## Crystals that contain arsenic, calculated elastic constant C33, shear modulus and formation energy

The following table gives elastic constant C33, shear modulus and formation energy for 14 crystals that contain arsenic. These are calculated values, obtained with UPET at the PET-OMat-S level.

| crystal | structure | C33 (GPa) | shear modulus (GPa) | formation energy (eV/atom) |
|---|---|---|---|---|
| BeGeAsP | R3m | 152.78 | 47.90 | -0.153 |
| TaAs | WC type | 326.89 | 100.72 | -0.514 |
| Ga3InAsN3 | P3m1 | 217.99 | 52.57 | -0.113 |
| Ga5SbAs4 | R3m | 117.18 | 35.53 | -0.273 |
| In5Sb4As | R3m | 77.01 | 17.35 | -0.125 |
| KEuPt2As2 | P-3m1 | 53.28 | 17.13 | -0.766 |
| Ga6Sb3As2P | P3m1 | 108.32 | 31.56 | -0.204 |
| YAlAs2 | P4/mmm | 139.50 | 36.18 | -0.709 |
| Mg2ZnAs2 | P-4m2 | 98.94 | 34.16 | -0.405 |
| Al2InAs2N | I-4m2 | 93.64 | 35.82 | -0.351 |
| CsY2AsC | P4mm | 32.20 | 13.87 | -0.384 |
| In3SbAs2 | P3m1 | 82.34 | 19.90 | -0.172 |
| AlGa4As5 | I-4 | 97.78 | 39.13 | -0.360 |
| Mg3Pt3As4 | P-43m | 112.54 | 13.66 | -0.313 |

There is a general tendency for the shear modulus to be higher where the elastic constant C33 is higher. Mg3Pt3As4 and Al2InAs2N are an exception: the elastic constant C33 of Mg3Pt3As4 is higher (112.54 GPa against 93.64 GPa), but its shear modulus of 13.66 GPa is lower than that of Al2InAs2N (35.82 GPa). The comparison of Ga5SbAs4 with AlGa4As5 also runs counter to the pattern. The elastic constant C33 is higher for Ga5SbAs4 (117.18 GPa against 97.78 GPa), whereas the shear modulus of Ga5SbAs4 is lower (35.53 GPa against 39.13 GPa). For elastic constant C33, the extremes are TaAs at 326.89 GPa and CsY2AsC at 32.20 GPa, the former being the highest and the latter the lowest in the table.